## Results for crystals that contain magnesium: minimum optical phonon frequency and density

The table lists minimum optical phonon frequency and density for 8 crystals that contain magnesium, calculated with PET-OMat-S in UPET 0.3.1.

| crystal | structure | min. optical phonon at Γ (cm⁻¹) | density (g/cm³) |
|---|---|---|---|
| MgCuBi | P4/nmm | 10 | 7.6 |
| MgZnPb6Te8 | P2/m | -32 | 7.4 |
| Mg2CdCu3Sb4 | P-42m | -27 | 5.5 |
| MgCdCu4Sn2S8 | P-42m | 50 | 4.3 |
| MgZr | R-3m | 117 | 4.2 |
| MgCuO2 | Pmn2_1 | 87 | 4.2 |
| Mg3Zn2CdSe6 | P3m1 | 25 | 4.2 |
| Mg4ZrSi2SnN8 | P1 | 132 | 3.9 |

Of all entries, MgCuBi shows the highest density (7.6 g/cm³) and Mg4ZrSi2SnN8 the lowest (3.9 g/cm³). Crystals with a higher density tend to have a lower minimum optical phonon frequency. The tendency does not hold for MgCuBi compared with MgZnPb6Te8. With density values of 7.6 g/cm³ and 7.4 g/cm³, their minimum optical phonon frequencies are 10 cm⁻¹ and -32 cm⁻¹, so the minimum optical phonon frequency of MgCuBi is higher. Table note: a negative phonon frequency is an imaginary frequency. Its presence means the structure is not stable in this form.